**The calculated mean nearest-neighbour distance, effective hole mass and minimum direct gap of a set of crystals of three elements**

Using PBE+D3(BJ) in GPAW, we calculated the mean nearest-neighbour distance, effective hole mass and minimum direct gap of 18 crystals of three elements, and the results are collected in the table below.

```
crystal,structure,mean nearest-neighbour distance (Å),hole mass (mₑ),minimum direct gap (eV)
Cs2RbI3,I4/mmm,3.7450,1.26,3.93
CdPbI4,P3m1,3.1197,1.01,2.21
ZnPb2I6,P3m1,3.1143,0.64,1.80
ZrHfI8,P2,2.7736,0.64,1.87
CeSeO,half-Heusler,2.7144,1.21,1.03
WMoTe4,Cm,2.7124,1.44,0.95
Sn3Se4S2,P-1,2.6439,0.60,0.86
MoTeSe,P-3m1,2.5933,1.11,1.27
HfSn4S10,C2/m,2.5664,0.50,1.03
Zr2Hf3S10,C2/m,2.5438,0.64,0.91
GeSnS4,P3m1,2.5015,0.94,0.88
W2Se3S,P2_1/m,2.4706,0.81,1.14
Ir2Br5Cl,Amm2,2.4571,2.84,1.16
Mo2SeS3,P3m1,2.4214,0.78,1.31
AlInS3,Cm,2.3961,0.77,1.93
SrSnO2,P4mm,2.2798,0.66,1.23
ZnSn2O3,Cmm2,2.0846,0.40,1.33
AlBN2,P-3m1,1.6602,2.50,2.08
```

The minimum direct gap spans the range from 0.86 eV for Sn3Se4S2 to 3.93 eV for Cs2RbI3. There is no obvious pattern linking the effective hole mass to the minimum direct gap in this set.